Outward shift of the neighbours, maximum shift of a host atom and defect formation energy of point defects in crystals that contain silver

Calculations with SevenNet-0 in SevenNet gave outward shift of the neighbours, maximum shift of a host atom and defect formation energy for 9 point defects in crystals that contain silver, as tabulated below.

```
crystal,crystal structure,defect,mean outward shift of neighbours (Å),max. shift of a host atom (Å),defect formation energy (eV)
AgHF2,R-3m,"H vacancy, cell of 31 atoms",0.465,0.47,1.98
LiTa2AgO6,R3,"Ta vacancy (site 2 of 2), cell of 39 atoms",0.206,1.34,12.50
Na5AgF6,P2/m,"Na vacancy (site 3 of 3), cell of 23 atoms",0.132,0.24,3.91
InAgSe2,I-42d,"Ag-on-Se antisite, cell of 32 atoms",0.110,0.53,2.08
AgCl,rock salt,"Ag vacancy, cell of 31 atoms",0.106,0.11,-1.16
CaAg,Cmcm,"Ca vacancy, cell of 23 atoms",0.060,0.15,1.64
Al2CuAgO4,P-6m2,"Ag vacancy, cell of 31 atoms",0.053,0.05,0.27
Ag5Pb2O6,P-31m,"O vacancy, cell of 25 atoms",-0.057,0.44,1.62
AlAgTeSe,I2_12_12_1,"Ag vacancy, cell of 31 atoms",-0.188,0.26,0.16
```

The largest maximum shift of a host atom in the table belongs to the Ta vacancy in LiTa2AgO6 at 1.34 Å, the smallest to the Ag vacancy in Al2CuAgO4 at 0.05 Å. In most pairs of crystals, the one with the higher defect formation energy also has the larger maximum shift of a host atom. The Na vacancy in Na5AgF6 and the H vacancy in AgHF2 run against this tendency. The Na vacancy in Na5AgF6 has the higher defect formation energy, 3.91 eV against 1.98 eV, yet its maximum shift of a host atom is smaller: 0.24 Å against 0.47 Å. The defects are neutral. Their energies are for atoms exchanged with the pure elements.